The table lists ionisation energy and band gap for 7 films that contain oxygen, calculated with PBEsol in GPAW 26.7.0.

```
crystal        crystal structure                    film  ionisation energy (eV)  band gap (eV)
V2Cd2O7(110)                C2/m                   5.4 Å                   7.340          2.560
TiSiN2O(010)                  Cc                  11.6 Å                   5.234          1.864
BaSrO4(100)               Pmn2_1                   5.1 Å                   3.388          2.459
HfSiO4(10-10)             P6_3mc                   5.1 Å                   7.653          4.563
SiO2(001)                 rutile                   8.0 Å                   6.790          2.574
SiCO4(110)                C222_1                  13.3 Å                   8.581          2.958
Y2O3(0001)                     –  10 Å, Y at the surface                   3.611          2.463
```

A higher ionisation energy is mostly found in crystals whose band gap is larger. The trend fails for BaSrO4(100) against TiSiN2O(010). Band gap: 2.459 eV and 1.864 eV. Ionisation energy: 3.388 eV and 5.234 eV. So BaSrO4(100) has the larger band gap, yet its ionisation energy is lower. The 4 crystals that contain silicon have a mean ionisation energy of 7.064 eV, the others one of 4.780 eV.